The volume per atom and density listed here for 10 crystals of space group Fm-3m that contain indium are calculated values (LDA, VASP 6.6.1). Unlike the other columns, the mean atomic mass is fixed by the formula alone.

```
crystal     volume per atom (Å³)  mean atomic mass (u)  density (g/cm³)
Cs2InAgCl6                 26.55                    70            4.386
InW2O6                     12.79                    64            8.345
Cs2InAgBr6                 30.93                    97            5.197
Na3In                      26.89                    46            2.837
In3Sb                      25.50                   117            7.590
KInW2O6                    12.03                    62            8.525
InSb3                      25.31                   120            7.875
ZnIn3                      22.44                   102            7.582
In3As                      22.87                   105            7.613
Ti3In                      16.81                    65            6.382
```

A higher density generally goes with a smaller volume per atom here, though not in every case. An exception: InSb3 has a higher density than Ti3In (7.875 g/cm³ against 6.382 g/cm³), yet its volume per atom is larger (25.31 Å³ against 16.81 Å³). InSb3 has the larger volume per atom but is still the denser of the two, because its mean atomic mass is higher: 120 u against 65 u for Ti3In. The largest volume per atom belongs to Cs2InAgBr6, at 30.93 Å³, and the smallest volume per atom to KInW2O6, at 12.03 Å³.

Densities calculated with LDA tend to be slightly too high, because the volumes are usually slightly too small.